We start with 12 crystals of three elements. Their density of states near the Fermi level and mean nearest-neighbour distance were calculated with PBEsol in VASP 6.6.1, and the table shows the results. Do not mistake the mean atomic mass for a computed property, because it comes straight from the formula of each crystal.

```
crystal       structure  DOS within 0.2 eV of the Fermi level (states/eV per atom)  mean atomic mass (u)  mean nearest-neighbour distance (Å)
Zr4ZnPt            C2/m                                                       0.70                   104                                2.866
In4Ag3Sn             Pm                                                       0.38                   113                                2.857
Hf2Ga3Au3          Amm2                                                       0.51                   145                                2.810
TiTa3Ru2         P4/mmm                                                       0.70                   132                                2.730
LuVGe4             F222                                                       0.45                    86                                2.674
Al2CuAg            P3m1                                                       0.27                    56                                2.625
MgAgP      half-Heusler                                                       0.05                    54                                2.615
Ga2IrRu         Heusler                                                       0.33                   108                                2.599
Co2Cu2Ag           C2/m                                                       0.95                    71                                2.494
Al3CoCu3           Imm2                                                       0.40                    47                                2.479
TiNiSi4            R-3m                                                       0.34                    36                                2.353
Cu5SeS4             R3m                                                       0.77                    52                                2.227
```

- As a rule, though not without exceptions, the crystals whose mean nearest-neighbour distance is larger also have a higher mean atomic mass.
- One exception is worth pointing out: Zr4ZnPt has a larger mean nearest-neighbour distance than TiTa3Ru2 (2.866 Å against 2.730 Å), but its mean atomic mass is lower, 104 u compared with 132 u.
- At one end of the range is Zr4ZnPt, whose mean nearest-neighbour distance is largest in the table at 2.866 Å, and at the other end is Cu5SeS4, whose mean nearest-neighbour distance is smallest, at 2.227 Å.